### Minimum direct gap and c-axis lattice thermal conductivity at 300 K of crystals of three elements

This table holds minimum direct gap and c-axis lattice thermal conductivity at 300 K for 11 crystals of three elements. The values come from r2SCAN calculations run in the unnamed code.

| crystal | structure | minimum direct gap (eV) | c-axis lattice thermal conductivity at 300 K (W/(m K)) |
|---|---|---|---|
| GaIn3N4 | P3m1 | 0.28 | 46 |
| ScPO4 | I4_1/amd | 5.42 | 22 |
| LiAlO2 | P4_12_12 | 5.50 | 22 |
| YPO4 | I4_1/amd | 6.79 | 22 |
| ZnSnSb2 | I-42d | 0.18 | 13 |
| LuPO4 | I4_1/amd | 6.87 | 18 |
| ZnSnN2 | I-42d | 0.39 | 50 |
| ZnSnAs2 | I-42d | 0.33 | 18 |
| SiGe2C3 | P3m1 | 3.65 | 155 |
| LiIO3 | P6_3 | 4.38 | 2 |
| ZnSnP2 | I-42d | 1.25 | 39 |

The highest c-axis lattice thermal conductivity at 300 K in the table belongs to SiGe2C3, at 155 W/(m K). At the other end is LiIO3, with 2 W/(m K). The c-axis lattice thermal conductivities at 300 K do not follow the minimum direct gaps in any recognisable pattern. A mean c-axis lattice thermal conductivity at 300 K of 17 W/(m K) holds for the 5 crystals that contain oxygen, compared with 54 W/(m K) for the others.